# Crystals that contain tantalum: volume per atom and density

The volume per atom and density shown here for 15 crystals that contain tantalum come from vdW-DF3-opt2 calculations run in Quantum ESPRESSO. Mean atomic masses in the table follow from the formulas and are not results of the calculations.

```
crystal              mean atomic mass (u)  volume per atom (Å³)  density (g/cm³)
Ta3Mo2 (R-3m)                      146.95                16.764            14.56
TaV (CsCl type)                    115.95                15.496            12.42
TaV (P4/mmm)                       115.95                15.561            12.37
TaV (P4/nmm)                       115.95                15.530            12.40
Ta3MoSi2 (Fmm2)                    115.83                15.621            12.31
ZrHfTa2Si2 (Fmm2)                  114.63                17.145            11.10
ZrTa2MoSi2 (Fmm2)                  100.87                16.295            10.28
Ti3TaGe2 (I4mm)                     78.30                15.975             8.14
Ti3TaCu2 (P4/mmm)                   75.27                15.110             8.27
Ti6TaCu4Mo (I4/mmm)                 68.19                14.874             7.61
TaB2 (I4_1/amd)                     67.52                 9.148            12.26
TaAl3 (I4/mmm)                      65.47                15.890             6.84
TiTaMoC3 (P3m1)                     60.13                10.469             9.54
TaNi6Si4 (P-6m2)                    58.68                11.859             8.22
TiTaNb2C4 (P3m1)                    57.83                12.617             7.61
```

Density ranges from 6.84 g/cm³ for TaAl3 to 14.56 g/cm³ for Ta3Mo2. As a rule, a higher mean atomic mass goes with a higher density in this table, though not in every case.

Ti3TaGe2 and TaB2 go against this tendency. The mean atomic mass of Ti3TaGe2 is higher (78.30 u against 67.52 u), but its density is lower (8.14 g/cm³ against 12.26 g/cm³). Comparing Ti3TaGe2 and TaB2, the heavier atoms of Ti3TaGe2 would raise its density, but they take up more room (15.975 Å³ against 9.148 Å³ per atom). As density is the mean atomic mass over the volume per atom, this makes Ti3TaGe2 the less dense of the two. With almost equal mean atomic mass (68.19 u for Ti6TaCu4Mo, 67.52 u for TaB2), the two still differ clearly in density: 7.61 g/cm³ and 12.26 g/cm³. Of the crystals in the table, 5 contain titanium. Their mean density is 8.23 g/cm³, while the remaining ones average 11.28 g/cm³.

As with all such calculations, the results say nothing about whether every crystal here can be made, and some are only on paper.